Listed are 9 films that contain silicon. For each, ionisation energy and mean nearest-neighbour distance were calculated with LDA, using GPAW 26.7.0.

```
crystal           crystal structure                    film  ionisation energy (eV)  mean nearest-neighbour distance (Å)
ZrSiO4(110)                I4_1/amd                   7.0 Å                    8.07                                1.717
SiO2(001)                  P4_12_12                   5.2 Å                    7.86                                1.573
SiGeN2O(010)                     Cc                   8.4 Å                    6.83                                1.682
Si2GeN4(010)                 P2_1/m                   5.9 Å                    6.41                                1.686
SiGe2C(11-20)                   R3m                   3.5 Å                    5.04                                1.978
Si2GeC(11-20)                  P3m1                   6.8 Å                    4.79                                2.030
Si2Ge5C(11-20)                 P3m1                   7.5 Å                    4.75                                2.189
Si2GeSnC2(11-20)               P3m1                   6.9 Å                    4.60                                1.960
NaAlSi(100)                       –  8 Å, Al at the surface                    3.50                                2.656
```

Mean nearest-neighbour distance ranges from 1.573 Å for SiO2(001) to 2.656 Å for NaAlSi(100). A higher ionisation energy mostly goes with a smaller mean nearest-neighbour distance. ZrSiO4(110) and SiGeN2O(010) do not follow this tendency. The ionisation energy of ZrSiO4(110) is higher (8.07 eV vs. 6.83 eV), yet its mean nearest-neighbour distance is larger than that of SiGeN2O(010) (1.717 Å vs. 1.682 Å). Likewise, Si2GeC(11-20) (ionisation energy 4.79 eV, mean nearest-neighbour distance 2.030 Å) and Si2GeSnC2(11-20) (ionisation energy 4.60 eV, mean nearest-neighbour distance 1.960 Å) do not follow the tendency: Si2GeC(11-20) has the higher ionisation energy, but its mean nearest-neighbour distance is larger.